# Data set on crystals that contain tin, with densities of states near the Fermi level

Listed are 8 crystals that contain tin with their densities of states near the Fermi level, as calculated in CP2K with optB88-vdW. The structures used here came from an earlier relaxation with PBEsol. The mean atomic mass came from the formula, not from the calculations.

| crystal | mean atomic mass (u) | DOS within 0.2 eV of the Fermi level (states/eV per atom) |
|---|---|---|
| Si2Ge3Sn (P3m1) | 65.46 | 0.0 |
| ScNbSn4 (I422) | 102.12 | 0.7 |
| InSn (C2/m) | 116.76 | 0.5 |
| HfSnS4 (Cmmm) | 70.91 | 0.1 |
| AgAu2Sn (Cmcm) | 155.13 | 0.3 |
| Ge2Sn5C3 (P3m1) | 77.48 | 0.2 |
| AuSn2SbTe5 (P3m1) | 132.68 | 0.5 |
| ZrHfSnSe6 (P3m1) | 95.81 | 0.4 |

On the whole, a higher density of states near the Fermi level went with a higher mean atomic mass in this table. The comparison of ScNbSn4 with AgAu2Sn ran the other way. With 0.7 states/eV per atom against 0.3 states/eV per atom, ScNbSn4 had the higher density of states near the Fermi level, yet its mean atomic mass of 102.12 u was lower than the 155.13 u of AgAu2Sn. At the top of the range in density of states near the Fermi level stood ScNbSn4 with 0.7 states/eV per atom, and at the bottom Si2Ge3Sn with 0.0 states/eV per atom.